Crystals that contain hafnium: densities

Calculations with PET-MAD-S 1.6 in UPET gave the densities of 12 crystals that contain hafnium shown in the table. The column for mean atomic mass is computed from the formula alone.

```
crystal            mean atomic mass (u)  density (g/cm³)
HfC (P6_3mc)                         95            10.67
Hf2VN3 (P-3m1)                       75            11.66
HfN (zinc blende)                    96            10.90
Hf2GeN4 (Pm)                         69             7.73
ZrHfTiGeO8 (I-4)                     43             6.81
HfTiBC (Pmc2_1)                      62             9.40
HfTiBN (R3m)                         63             8.95
Zr4Hf3N7 (C2/m)                      71             9.92
HfNb2Pb3O9 (Cmmm)                    75             9.23
ZrHf2Al (Pmm2)                      119             9.40
Zr3Hf2O10 (R-3m)                     53             8.06
Hf3TaSiGe (Aem2)                    136            12.50
```

Crystals with a higher density tend to have a higher mean atomic mass. The tendency does not hold for Hf2VN3 compared with ZrHf2Al. Although Hf2VN3 has the higher density (11.66 g/cm³, against 9.40 g/cm³ for ZrHf2Al), its mean atomic mass of 75 u is lower than the 119 u of ZrHf2Al.

Although ZrHf2Al has heavier atoms, its volume per atom of 21.0 Å³, compared with 10.7 Å³ for Hf2VN3, makes it the less dense of the two. For HfNb2Pb3O9 and ZrHf2Al, density is nearly the same, 9.23 g/cm³ and 9.40 g/cm³. Mean atomic mass, at 75 u and 119 u, is clearly different. Of all entries, Hf3TaSiGe has the highest density, at 12.50 g/cm³, and ZrHfTiGeO8 the lowest, at 6.81 g/cm³. For the 3 entries that contain oxygen, the mean density is 8.03 g/cm³. It is 10.13 g/cm³ for all other entries.